Calculated net spin moment per atom, work function and surface energy for a set of films with (010) faces

The following table summarizes calculated net spin moment per atom, work function and surface energy for 17 films with (010) faces. The calculations employed PBEsol as implemented in Quantum ESPRESSO 7.5.

```
crystal          crystal structure    film  net moment per atom (μB)  work function (eV)  surface energy (J/m²)
Li2VMoO4(010)                 C2/m   4.1 Å                      0.08                 3.1                    1.6
CrCo2Pd3O6(010)               C2/m  12.8 Å                      0.34                 4.6                    1.6
FeNiB(010)                    Ima2   7.5 Å                      0.83                 4.0                    3.2
Nb2CrCN2(010)                 Imm2   4.3 Å                      0.29                 3.6                    1.3
Fe3Ni(010)                    Cmmm   7.8 Å                      2.16                 4.9                    2.6
CsCrCl3(010)                  C2/m  10.7 Å                      0.80                 3.6                    0.2
Zr2VN3(010)                   Immm   4.5 Å                      0.20                 2.8                    1.4
FeCoNi(010)                   Imm2   5.3 Å                      1.77                 4.8                    2.8
FeNiPd(010)                   Imm2   7.0 Å                      1.36                 4.6                    2.5
MnFeB2(010)                 Pmc2_1  12.1 Å                      0.85                 4.9                    3.5
FeCo(010)                     Cmme   7.9 Å                      2.21                 5.0                    2.7
CoNiPt(010)                   Imm2   7.2 Å                      1.02                 5.0                    2.6
Ti3CrCN3(010)                   Cm   4.5 Å                      0.05                 3.8                    3.0
Fe3Ni2(010)                   Fmmm   5.6 Å                      1.93                 4.9                    2.7
MgCoF4(010)                   Cmmm  13.2 Å                      0.50                 5.2                    0.6
Fe3Co2(010)                   Fmmm   7.9 Å                      2.27                 5.0                    2.7
Fe3Co(010)                    Cmmm   5.9 Å                      2.40                 5.0                    2.8
```

Of all entries, Fe3Co(010) shows the largest net spin moment per atom, 2.40 μB, whereas the net spin moment per atom of Ti3CrCN3(010), 0.05 μB, is the smallest. Crystals with a larger work function tend to have a larger net spin moment per atom. One departure from the trend concerns MgCoF4(010) and Fe3Ni(010): the work function of MgCoF4(010) is larger (5.2 eV versus 4.9 eV), yet its net spin moment per atom (0.50 μB) is smaller than that of Fe3Ni(010) (2.16 μB). Separating the 9 crystals that contain iron from the rest gives mean net spin moment per atom values of 1.75 μB and 0.41 μB, respectively.